# Films that contain palladium and their computed mean nearest-neighbour distance and work function

The table below covers 14 films that contain palladium. For each one it gives the mean nearest-neighbour distance and work function as I computed them with r2SCAN in the unnamed code.

| crystal | crystal structure | film | mean nearest-neighbour distance (Å) | work function (eV) |
|---|---|---|---|---|
| AgPd3(100) | I4/mmm | 7.8 Å | 2.7447 | 4.973 |
| PdTe2(10-10) | – | 11 Å, Te at the surface | 2.6708 | 4.940 |
| Ti2Pd(101) | I4/mmm | 5.9 Å | 2.6783 | 3.487 |
| AlGaPd16(001) | – | 8 Å, Ga at the surface | 2.6593 | 5.000 |
| Cu9Au5Pd6(111) | – | 11 Å, Pd at the surface | 2.6100 | 5.103 |
| PdPtGe2(010) | – | 7 Å, Pd at the surface | 2.4701 | 4.702 |
| Zn2AuPd(110) | Heusler | 6.6 Å | 2.6336 | 4.778 |
| AuPdSn8(010) | C222 | 17.3 Å | 2.7887 | 4.086 |
| V4Pd5(001) | I4/mmm | 5.5 Å | 2.5583 | 4.412 |
| ScPdSb(110) | half-Heusler | 6.7 Å | 2.6760 | 3.966 |
| Ba6Ca4Pd5O15(100) | – | 10 Å, Ca at the surface | 2.1885 | 3.371 |
| Ni5Pd5Pt2Si5Ge3(100) | – | 8 Å, Pt at the surface | 2.3180 | 4.875 |
| NiPdGe2(100) | Pmn2_1 | 3.5 Å | 2.4434 | 4.978 |
| Ni2PdPtSi2Ge2(010) | – | 12 Å, Pd at the surface | 2.3544 | 4.317 |

The mean nearest-neighbour distance ranges from 2.1885 Å for Ba6Ca4Pd5O15(100) up to 2.7887 Å for AuPdSn8(010). As far as I can tell, the work function doesn't follow the mean nearest-neighbour distance here, in either direction. I find almost equal mean nearest-neighbour distance values for AlGaPd16(001) and ScPdSb(110), 2.6593 Å and 2.6760 Å, but a clear gap in the work function, 5.000 eV against 3.966 eV.